Crystals that contain cadmium: calculated minimum direct gap and effective electron mass

We have now completed TPSS calculations in VASP 6.6.1 for 13 crystals that contain cadmium, and the table below gives the resulting minimum direct gap and effective electron mass for each of them. The structures used here were relaxed beforehand with PBEsol.

| crystal | minimum direct gap (eV) | electron mass (mₑ) |
|---|---|---|
| Sc2CdO4 (spinel) | 3.0 | 0.36 |
| Ta2Cd2O7 (Fd-3m) | 2.7 | 0.31 |
| Zn3CdS4 (P3m1) | 1.8 | 0.18 |
| CdZnS2 (P3m1) | 1.6 | 0.16 |
| Cd3SeS2 (Cm) | 1.1 | 0.12 |
| ZnCdTe2 (P3m1) | 1.0 | 0.10 |
| ZnCdSe2 (P3m1) | 1.0 | 0.09 |
| CdPbSe2 (R-3m) | 0.8 | 0.20 |
| Mg3Cd2Te2Se3 (R3m) | 0.8 | 0.15 |
| Cd2Sb2O7 (Fd-3m) | 0.8 | 0.20 |
| Cd5Te4Se (R3m) | 0.6 | 0.08 |
| Zn3CdO4 (Amm2) | 0.4 | 0.11 |
| Zn3CdO4 (P-43m) | 0.3 | 0.07 |

In most cases, the crystals whose effective electron mass is larger are also those whose minimum direct gap is larger. This tendency does not hold everywhere. CdPbSe2 has a larger effective electron mass than Cd3SeS2 (0.20 mₑ against 0.12 mₑ), yet its minimum direct gap of 0.8 eV is smaller than the 1.1 eV of Cd3SeS2. Among these crystals, Sc2CdO4 has the largest minimum direct gap, at 3.0 eV, while Zn3CdO4 (P-43m) has the smallest, at 0.3 eV.